**Calculated transverse speed of sound, minimum optical phonon frequency, heat capacity at 300 K and mean nearest-neighbour distance of crystals of space group Pnma**

The following table gives transverse speed of sound, minimum optical phonon frequency, heat capacity at 300 K and mean nearest-neighbour distance for 14 crystals of space group Pnma. Each value is a calculated one. The method is PET-OMAD-S, and the program is UPET.

```json
[
  {"crystal": "NiB", "transverse speed of sound (km/s)": 3.9, "min. optical phonon at Γ (cm⁻¹)": 178.0, "isobaric heat capacity at 300 K (J/(K·mol of atoms))": 18.83, "mean nearest-neighbour distance (Å)": 1.9437},
  {"crystal": "PdSi", "transverse speed of sound (km/s)": 2.8, "min. optical phonon at Γ (cm⁻¹)": 93.0, "isobaric heat capacity at 300 K (J/(K·mol of atoms))": 23.05, "mean nearest-neighbour distance (Å)": 2.4355},
  {"crystal": "HfFeSi", "transverse speed of sound (km/s)": 2.9, "min. optical phonon at Γ (cm⁻¹)": 101.9, "isobaric heat capacity at 300 K (J/(K·mol of atoms))": 22.40, "mean nearest-neighbour distance (Å)": 2.4390},
  {"crystal": "SrH2", "transverse speed of sound (km/s)": 2.7, "min. optical phonon at Γ (cm⁻¹)": 78.4, "isobaric heat capacity at 300 K (J/(K·mol of atoms))": 14.31, "mean nearest-neighbour distance (Å)": 2.4444},
  {"crystal": "HfNiSi", "transverse speed of sound (km/s)": 3.1, "min. optical phonon at Γ (cm⁻¹)": 108.8, "isobaric heat capacity at 300 K (J/(K·mol of atoms))": 22.64, "mean nearest-neighbour distance (Å)": 2.4483},
  {"crystal": "TiPdSi", "transverse speed of sound (km/s)": 3.5, "min. optical phonon at Γ (cm⁻¹)": 108.8, "isobaric heat capacity at 300 K (J/(K·mol of atoms))": 22.48, "mean nearest-neighbour distance (Å)": 2.4706},
  {"crystal": "TaPdSi", "transverse speed of sound (km/s)": 2.5, "min. optical phonon at Γ (cm⁻¹)": 85.9, "isobaric heat capacity at 300 K (J/(K·mol of atoms))": 23.07, "mean nearest-neighbour distance (Å)": 2.4836},
  {"crystal": "HfPdSi", "transverse speed of sound (km/s)": 2.9, "min. optical phonon at Γ (cm⁻¹)": 104.3, "isobaric heat capacity at 300 K (J/(K·mol of atoms))": 23.07, "mean nearest-neighbour distance (Å)": 2.5490},
  {"crystal": "HfPtSi", "transverse speed of sound (km/s)": 2.6, "min. optical phonon at Γ (cm⁻¹)": 79.5, "isobaric heat capacity at 300 K (J/(K·mol of atoms))": 23.14, "mean nearest-neighbour distance (Å)": 2.5492},
  {"crystal": "ZrMoSi", "transverse speed of sound (km/s)": 3.8, "min. optical phonon at Γ (cm⁻¹)": 134.4, "isobaric heat capacity at 300 K (J/(K·mol of atoms))": 22.39, "mean nearest-neighbour distance (Å)": 2.5824},
  {"crystal": "BaH2", "transverse speed of sound (km/s)": 1.9, "min. optical phonon at Γ (cm⁻¹)": 57.6, "isobaric heat capacity at 300 K (J/(K·mol of atoms))": 15.69, "mean nearest-neighbour distance (Å)": 2.6330},
  {"crystal": "PbCl2", "transverse speed of sound (km/s)": 1.3, "min. optical phonon at Γ (cm⁻¹)": 23.2, "isobaric heat capacity at 300 K (J/(K·mol of atoms))": 24.85, "mean nearest-neighbour distance (Å)": 2.8531},
  {"crystal": "Ca2Si", "transverse speed of sound (km/s)": 3.2, "min. optical phonon at Γ (cm⁻¹)": 96.1, "isobaric heat capacity at 300 K (J/(K·mol of atoms))": 24.05, "mean nearest-neighbour distance (Å)": 2.9980},
  {"crystal": "Sr2Si", "transverse speed of sound (km/s)": 2.5, "min. optical phonon at Γ (cm⁻¹)": 64.5, "isobaric heat capacity at 300 K (J/(K·mol of atoms))": 24.40, "mean nearest-neighbour distance (Å)": 3.1677}
]
```

Of all crystals here, NiB has the highest transverse speed of sound, with 3.9 km/s. At the other end is PbCl2, with 1.3 km/s. Crystals with a higher transverse speed of sound mostly have a higher minimum optical phonon frequency as well. SrH2 and TaPdSi go against this trend. SrH2 has the higher transverse speed of sound of the two, 2.7 km/s against 2.5 km/s. Yet its minimum optical phonon frequency is lower: 78.4 cm⁻¹ against 85.9 cm⁻¹. Ca2Si and HfPdSi also break the trend. Ca2Si has the higher transverse speed of sound, 3.2 km/s compared with 2.9 km/s. But its minimum optical phonon frequency, 96.1 cm⁻¹, is lower than the 104.3 cm⁻¹ of HfPdSi. In the series HfNiSi 3.1 km/s, HfPdSi 2.9 km/s, HfPtSi 2.6 km/s, one element moves down its group. The transverse speed of sound decreases with each step.